### Computed data for point defects in crystals that contain oxygen: maximum atomic spin moment and gap between filled and empty levels

The table lists the calculated maximum atomic spin moment and gap between filled and empty levels of 14 point defects in crystals that contain oxygen, obtained with TPSS in VASP. Prior to these calculations, the structures were relaxed with PBE.

```
crystal    crystal structure                                            defect  max. spin moment of an atom (μB)  gap between filled and empty levels (eV)
KBe2BO3F2                R32                        Si-doped, cell of 36 atoms                               0.3                                     2.116
MgCO3                   R-3c                 Li interstitial, cell of 41 atoms                               0.4                                     1.582
SnSiO4                    P2                        Sb-doped, cell of 36 atoms                               0.2                                     0.573
Al2O3                    R-3                                          6.25% Ge                               0.4                                     0.317
Na5MnO4               Pmn2_1                                           12.5% N                               3.4                                     0.310
InNi2SbO6                 R3                      Sb vacancy, cell of 39 atoms                               1.5                                     0.237
HfGe2SnO8               C222                      Ge vacancy, cell of 35 atoms                               0.6                                     0.218
TiO2                P4_2/mnm                        Ag-doped, cell of 48 atoms                               0.3                                     0.211
BaSrTi2O6               I4mm                      Ba vacancy, cell of 39 atoms                               0.1                                     0.000
SrTiO3      cubic perovskite                      Sr vacancy, cell of 39 atoms                               0.0                                     0.000
KO                     P-62m                        Cl-doped, cell of 36 atoms                               0.3                                     0.000
ZrTi3O8                   P1                 Li interstitial, cell of 25 atoms                               0.3                                     0.000
Y2TaNbO8                  P2  Nb-on-Y antisite (site 2 of 2), cell of 24 atoms                               1.1                                     0.000
AlFeBi2O6                 R3                        Pb-doped, cell of 30 atoms                               4.0                                     0.000
```

The maximum atomic spin moment and the gap between filled and empty levels show no clear relation in this table.